# Computed distance to the site's neighbours, change in volume per atom and maximum gap near the Fermi level for a set of chlorine-doped crystals that contain sulfur

For 16 chlorine-doped crystals that contain sulfur, the table reports the distance to the site's neighbours, change in volume per atom and maximum gap near the Fermi level. All entries come from r2SCAN calculations that we run in the unnamed plane-wave code.

| crystal | crystal structure | defect | mean distance to neighbours (Å) | change in volume (%) | max. gap near the Fermi level (eV) |
|---|---|---|---|---|---|
| Mg3Pb4Se4S3 | R3m | Cl-doped, cell of 42 atoms | 3.02 | −0.260 | 0.37 |
| RbLuSO | R3m | Cl-doped, cell of 28 atoms | 2.76 | −0.266 | 2.79 |
| Zn3SeS2 | P3m1 | Cl-doped, cell of 48 atoms | 2.53 | 0.796 | 2.04 |
| RuS2 | Pa-3 | Cl-doped, cell of 48 atoms | 2.45 | 0.400 | 0.52 |
| ZnHgSeS | Pmm2 | Cl-doped, cell of 32 atoms | 2.78 | 1.451 | 0.48 |
| CdCuAgSiS4 | I-4 | Cl-doped, cell of 32 atoms | 2.84 | 2.477 | 1.08 |
| Zn5Cd2Se2S5 | R3m | Cl-doped, cell of 42 atoms | 2.66 | 1.237 | 1.59 |
| Zn3TeSeS | P3m1 | Cl-doped, cell of 36 atoms | 2.67 | 2.360 | 0.64 |
| Cu2ZnSnS4 | Pmn2_1 | Cl-doped, cell of 32 atoms | 2.60 | 1.535 | 0.69 |
| Ge4Te3S | Cm | Cl-doped, cell of 32 atoms | 2.85 | 0.391 | 0.35 |
| Mg2Cd3Se4S | Imm2 | Cl-doped, cell of 30 atoms | 2.77 | 1.515 | 1.65 |
| Cd3SeS2 | P3m1 | Cl-doped, cell of 24 atoms | 2.78 | 2.453 | 1.03 |
| Zn3Cd2Te2S3 | R3m | Cl-doped, cell of 40 atoms | 2.69 | −0.001 | 0.76 |
| NaBiS2 | R-3m | Cl-doped, cell of 28 atoms | 3.00 | 1.998 | 1.74 |
| CsAg3S2 | C2/m | Cl-doped, cell of 36 atoms | 2.97 | 0.586 | 0.41 |
| ZnHgS2 | P6_3mc | Cl-doped, cell of 32 atoms | 2.78 | 2.743 | 0.70 |

Across the table, the change in volume per atom gives no clear indication of the maximum gap near the Fermi level. With 2.743 %, Cl-doped ZnHgS2 reaches the largest change in volume per atom of the set. Cl-doped RbLuSO marks the other end with −0.266 %.